### Crystals that contain boron, calculated mean nearest-neighbour distance, density and maximum atomic spin moment

The following mean nearest-neighbour distance, density and maximum atomic spin moment values were obtained from GPAW calculations with PBEsol. The set comprised 11 crystals that contain boron.

```
crystal            mean nearest-neighbour distance (Å)  density (g/cm³)  max. spin moment of an atom (μB)
MnFeW4B4 (P4/m)                                  2.126             14.3                              1.67
Fe2CoMo3B3 (Amm2)                                2.211              8.9                              1.16
FeMo2B2 (P4/mbm)                                 2.115              8.8                              1.57
FeCoB (Fmmm)                                     2.112              8.1                              1.79
Fe5B2 (C2/c)                                     2.047              7.6                              2.18
Fe5B2P (I4/mcm)                                  2.081              7.4                              1.75
MnFe3B4 (Pm)                                     1.961              7.0                              1.59
MnWB8 (P2/m)                                     1.825              6.9                              0.60
AlFe3B (Pm-3m)                                   2.052              6.3                              1.45
VBO3 (R-3c)                                      1.510              4.1                              1.85
TiBO3 (R-3c)                                     1.518              3.8                              0.81
```

The maximum atomic spin moment did not follow the density in any evident way. MnFe3B4 and MnWB8 had nearly the same density (7.0 g/cm³ and 6.9 g/cm³) but clearly different maximum atomic spin moment: 1.59 μB against 0.60 μB.